# Calculated band gap, electron affinity and ionisation energy of films with (100) faces that contain oxygen

For this report, the band gap, electron affinity and ionisation energy of 8 films with (100) faces that contain oxygen were calculated with r2SCAN+rVV10 using VASP, and the results are collected in the following table. For the structures, I used geometries that had been relaxed earlier with PBEsol.

| crystal | crystal structure | film | band gap (eV) | electron affinity (eV) | ionisation energy (eV) |
|---|---|---|---|---|---|
| SiO2(100) | rutile | 6.3 Å | 5.4 | 3.8 | 9.168 |
| ZrO2(100) | P4_2/nmc | 9.0 Å | 3.5 | 1.9 | 5.362 |
| HfTiO4(100) | I-4m2 | 7.8 Å | 3.4 | 3.7 | 7.149 |
| TiO2(100) | C2/m | 11.7 Å | 3.2 | 4.6 | 7.866 |
| Ga2O3(100) | C2/m | 17.9 Å | 2.9 | 4.5 | 7.398 |
| Li2SnO3(100) | Cmc2_1 | 15.1 Å | 2.7 | 3.8 | 6.541 |
| SnSiO4(100) | P-42_1m | 6.7 Å | 2.4 | 5.7 | 8.105 |
| SnO2(100) | rutile | 11.9 Å | 2.0 | 6.5 | 8.478 |

Of all the crystals in the table, SiO2(100) has the largest band gap at 5.4 eV, while SnO2(100) has the smallest band gap at 2.0 eV. Crystals with a larger band gap tend to have a smaller electron affinity, although this is a general tendency and not a strict rule. Not all crystals fit this pattern, as the case of TiO2(100) and Li2SnO3(100) shows: the band gap of TiO2(100) is larger (3.2 eV against 2.7 eV), while its electron affinity is larger (4.6 eV against 3.8 eV). Among the 3 crystals that contain tin, the band gap averages 2.4 eV, whereas the other crystals average 3.7 eV.